In the table that follows, 13 crystals that contain selenium are listed together with their mean nearest-neighbour distance and formation energy, as calculated with PBE in CP2K 2026.2.

| crystal | mean nearest-neighbour distance (Å) | formation energy (eV/atom) |
|---|---|---|
| Cd3HgSe2S2 (Pm) | 2.609 | -0.53 |
| Zn3Se2S (Imm2) | 2.406 | -0.78 |
| CdW6SnSe6 (P-6) | 2.746 | -0.13 |
| TiSe (Pnma) | 2.546 | -1.12 |
| MnGe3Se2S2 (Imm2) | 2.616 | -0.32 |
| ZnPbSeS (Pmm2) | 2.556 | -0.46 |
| Ge4Te3Se (Pm-3m) | 2.974 | -0.13 |
| NaInSe (P4/mmm) | 2.833 | -0.46 |
| Ge5Se3S2 (C2/m) | 2.758 | -0.24 |
| Zn2Hg2Te3Se (Pmm2) | 2.670 | -0.42 |
| CdSeO4 (Cmcm) | 1.791 | -0.71 |
| Sc2ZrAs2SeS (Pmmm) | 2.663 | -1.31 |
| GaInBi2Se6 (P-6m2) | 2.728 | -0.31 |

In general, a higher formation energy is accompanied by a larger mean nearest-neighbour distance, although the relation is not strict. The tendency does not hold for ZnPbSeS and Sc2ZrAs2SeS. Here ZnPbSeS has the higher formation energy (-0.46 eV/atom, against -1.31 eV/atom for Sc2ZrAs2SeS), but its mean nearest-neighbour distance, 2.556 Å, is smaller than the 2.663 Å found for Sc2ZrAs2SeS. Among the crystals listed, Ge4Te3Se has the largest mean nearest-neighbour distance, at 2.974 Å, whereas the smallest mean nearest-neighbour distance, 1.791 Å, belongs to CdSeO4. Some of these crystals exist only on paper, and calculations of this kind do not show which of them can be made.